For 9 films with (100) faces that contain silicon, the work function, surface energy and density of states near the Fermi level were calculated in VASP 6.6.1 at the r2SCAN level and are listed in the table.

\begin{tabular}{lrrrrr}
\hline
crystal & crystal structure & film & work function (eV) & surface energy (J/m²) & DOS within 0.2 eV of the Fermi level (states/eV per atom) \\
\hline
NiSi(100) & Pmmn & 17.7 Å & 4.88 & 1.6 & 0.289 \\
PtIrSiGe(100) & Pmn2\_1 & 5.4 Å & 4.86 & 1.8 & 0.416 \\
TiTaSi4(100) & Amm2 & 3.5 Å & 4.73 & 2.1 & 0.731 \\
PdPtSi(100) & I-4m2 & 8.1 Å & 5.03 & 1.4 & 0.402 \\
HfVSi(100) & P4/nmm & 7.2 Å & 4.17 & 2.8 & 0.807 \\
ThPd2Si2(100) & I4/mmm & 8.4 Å & 4.16 & 1.8 & 0.652 \\
ZrCuSiAs(100) & P4/nmm & 7.3 Å & 4.59 & 1.7 & 0.426 \\
ThGaSi(100) & I-4m2 & 6.2 Å & 3.78 & 1.3 & 0.516 \\
Hf2Si(100) & I4/mcm & 6.5 Å & 2.89 & 2.8 & 0.729 \\
\hline
\end{tabular}

TiTaSi4(100) and Hf2Si(100) have nearly the same density of states near the Fermi level (0.731 states/eV per atom and 0.729 states/eV per atom) but clearly different surface energies (2.1 J/m² and 2.8 J/m²). The surface energy mostly follows the density of states near the Fermi level. A crystal whose density of states near the Fermi level is higher usually also has a higher surface energy. An exception appears with ThGaSi(100), whose density of states near the Fermi level of 0.516 states/eV per atom exceeds that of NiSi(100) (0.289 states/eV per atom). Its surface energy, 1.3 J/m², is nevertheless lower than that of NiSi(100), 1.6 J/m².